The following table holds results for 16 point defects in crystals that contain aluminium, namely their distance to the site's neighbours, change in volume per atom and density of states near the Fermi level. These were computed with r2SCAN in the unnamed plane-wave code.

```
crystal     crystal structure                                                                defect  mean distance to neighbours (Å)  change in volume (%)  DOS within 0.4 eV of the Fermi level (states/eV per atom)
Al2Cu                  I4/mcm                                                              12.5% Ti                            2.625                   3.3                                                      0.364
AlCu3                  P2_1/m                                                                25% Zn                            2.611                  -0.6                                                      0.259
ThAl8Pd4               I4/mmm                                                              6.25% Zn                            2.698                   0.1                                                      0.315
TiNbAl6                  C2/m                                            Ga-doped, cell of 24 atoms                            2.815                  -0.2                                                      0.300
Ti3AlC                  Pm-3m                                             P-doped, cell of 35 atoms                            2.265                   3.4                                                      0.695
TiAl                   P4/mmm                                            Hf-doped, cell of 32 atoms                            2.876                   1.1                                                      0.814
Al3Cu2                  P-3m1  Hg-doped, +1.6% biaxial strain in the (0001) plane, cell of 45 atoms                            2.818                   0.3                                                      0.251
AlAs                NiAs type                                            Ga-doped, cell of 48 atoms                            2.654                   0.3                                                      0.195
TiAlCu2               Heusler                                            Ni-doped, cell of 32 atoms                            2.560                  -0.5                                                      0.390
Al3Cu                    C2/m                                                              5.56% Ga                            2.784                   0.1                                                      0.324
NbAl3                  I4/mmm                                                              6.67% In                            2.887                   2.0                                                      0.167
Al5GaAs3N3               P3m1                                            Te-doped, cell of 48 atoms                            2.590                   1.7                                                      0.067
TiV7Al4C4                  Pm                                                              7.14% Nb                            2.128                   1.5                                                      0.503
Al                     I4/mmm                                                              6.25% Ru                            2.759                  -2.9                                                      0.421
Nb2AlC               P6_3/mmc                                                                25% Sn                            3.065                   2.4                                                      0.402
TiAl2                I4_1/amd                                            Ge-doped, cell of 24 atoms                            2.833                  -0.3                                                      0.438
```

In this table, the distance to the site's neighbours and the density of states near the Fermi level show no clear relation to each other. If only the 6 crystals that contain titanium are considered, the mean density of states near the Fermi level is 0.523 states/eV per atom. The remaining crystals give a mean of 0.277 states/eV per atom. At 0.814 states/eV per atom, the density of states near the Fermi level of Hf-doped TiAl is the highest in this set, while Te-doped Al5GaAs3N3 has the lowest density of states near the Fermi level, 0.067 states/eV per atom. Although Hf-doped TiAl and NbAl3 with 6.67% In are close in distance to the site's neighbours (2.876 Å and 2.887 Å), their density of states near the Fermi level is clearly not the same, at 0.814 states/eV per atom for Hf-doped TiAl and 0.167 states/eV per atom for NbAl3 with 6.67% In.